# Minimum optical phonon frequency and mean nearest-neighbour distance of crystals of space group Pm that contain phosphorus

Calculations with PBEsol, run in VASP 6.6.1, provide the minimum optical phonon frequency and mean nearest-neighbour distance of the 19 crystals of space group Pm that contain phosphorus listed below.

| crystal | min. optical phonon at Γ (cm⁻¹) | mean nearest-neighbour distance (Å) |
|---|---|---|
| Al2B2PN3 | 187 | 1.688 |
| SbP3 | 95 | 2.353 |
| Al2Ga2As3P | 76 | 2.411 |
| AlGa3As3P | 72 | 2.409 |
| Al3GaAs2P2 | 72 | 2.390 |
| Al2Ga2AsP3 | 71 | 2.372 |
| Al2Ga2SbP3 | 64 | 2.397 |
| AlGa2In3P6 | 54 | 2.402 |
| AlIn3As3P | 50 | 2.508 |
| AlSb3As3P | 48 | 2.623 |
| Ga4SbAs2P | 46 | 2.434 |
| Al3SbAs3P | 45 | 2.458 |
| Ga2Sb2As3P | 44 | 2.456 |
| Ga2Sb2AsP3 | 42 | 2.410 |
| In4As3P | 40 | 2.594 |
| Ga6Sb3AsP2 | 38 | 2.463 |
| In3SbAsP | 28 | 2.617 |
| Al2In2SbP3 | 19 | 2.473 |
| Al2In2BiP3 | -29 | 2.486 |

A higher minimum optical phonon frequency is usually accompanied by a smaller mean nearest-neighbour distance in this table. An exception is AlSb3As3P compared with Ga6Sb3AsP2. Its minimum optical phonon frequency is higher: 48 cm⁻¹ versus 38 cm⁻¹. Its mean nearest-neighbour distance is larger: 2.623 Å versus 2.463 Å. At the upper end of the range of minimum optical phonon frequencies stands Al2B2PN3 with 187 cm⁻¹, and at the lower end Al2In2BiP3 with -29 cm⁻¹. In the table of phonon frequencies, a negative value denotes an imaginary frequency, which indicates that the structure is not stable in the form given.